Below you'll find electron affinity, minimum direct gap and ionisation energy for 9 films that contain mercury. These are calculated values. I used VASP 6.6.1 with PBEsol. Before these runs, the structures were relaxed with a different method, PBE.

```
crystal          crystal structure                    film  electron affinity (eV)  minimum direct gap (eV)  ionisation energy (eV)
ZnHgO2(11-20)                 P3m1                   6.8 Å                     5.1                    1.218                   6.250
CdHgS2(11-20)                  R3m                   8.4 Å                     4.8                    1.086                   5.845
CdHgSeS(11-20)                P3m1                   8.6 Å                     4.6                    1.173                   5.783
HgCdSe2(11-20)                   –  9 Å, Se at the surface                     4.7                    1.022                   5.691
Hg2SeS(11-20)                 P3m1                   8.7 Å                     4.8                    0.853                   5.657
CdHgTeS(11-20)                 R3m                   8.9 Å                     4.5                    0.947                   5.456
CdHgTeSe(11-20)                  –  9 Å, Te at the surface                     4.3                    1.128                   5.400
HgSe(10-10)                 P3_221                   4.9 Å                     4.4                    0.882                   5.313
HgTe(110)              zinc blende                  11.7 Å                     4.6                    0.322                   4.952
```

Crystals with a higher ionisation energy mostly have a larger electron affinity as well. It's a tendency, not a rule. Hg2SeS(11-20) and CdHgSeS(11-20) are a counterexample. With 5.783 eV against 5.657 eV, CdHgSeS(11-20) has the higher ionisation energy. But its electron affinity is smaller: 4.6 eV, against 4.8 eV for Hg2SeS(11-20). ZnHgO2(11-20) has the highest ionisation energy, at 6.250 eV. HgTe(110) has the lowest, at 4.952 eV.